### Surface energy and mean nearest-neighbour distance of films that contain iron

Each row of the table is one of 16 films that contain iron, and the columns give the surface energy and mean nearest-neighbour distance. These values were obtained by calculation with MACE-MPA-0 in MACE 0.3.16.

| crystal | crystal structure | film | surface energy (J/m²) | mean nearest-neighbour distance (Å) |
|---|---|---|---|---|
| MnGaFePt(110) | F-43m | 4.2 Å | 1.46 | 2.61 |
| Al2Fe(100) | I4/mmm | 8.9 Å | 2.03 | 2.49 |
| Fe5Ni4Pt(110) | Pmmm | 4.2 Å | 1.79 | 2.45 |
| FeNi(11-20) | WC type | 8.8 Å | 2.56 | 2.45 |
| MnFe3NiPt(110) | P4mm | 3.6 Å | 2.09 | 2.45 |
| LiFeAs(100) | P4/nmm | 5.6 Å | 1.06 | 2.44 |
| Fe2Co3(001) | I4/mmm | 7.1 Å | 2.50 | 2.40 |
| FeSbAs(100) | Pmn2_1 | 7.5 Å | 1.08 | 2.36 |
| Fe5Ni(11-20) | R-3m | 3.9 Å | 1.21 | 2.35 |
| FeAs2(100) | Pnnm | 15.8 Å | 1.81 | 2.31 |
| FeAsSe(010) | P2_1/c | 8.7 Å | 0.93 | 2.30 |
| FeSi2(111) | fluorite | 12.4 Å | 1.17 | 2.29 |
| Ba2FeBiO6(110) | Fm-3m | 11.7 Å | 1.19 | 2.15 |
| Fe2CoNiB2(110) | Fmm2 | 5.4 Å | 2.67 | 2.06 |
| MnFeB2(100) | Pmn2_1 | 4.4 Å | 2.84 | 1.93 |
| FeNiB2(010) | Amm2 | 5.8 Å | 2.58 | 1.92 |

The surface energy and the mean nearest-neighbour distance do not follow each other in any clear way across these crystals. FeNi(11-20) and FeNiB2(010) have nearly the same surface energy, 2.56 J/m² and 2.58 J/m², but clearly different mean nearest-neighbour distance: 2.45 Å against 1.92 Å.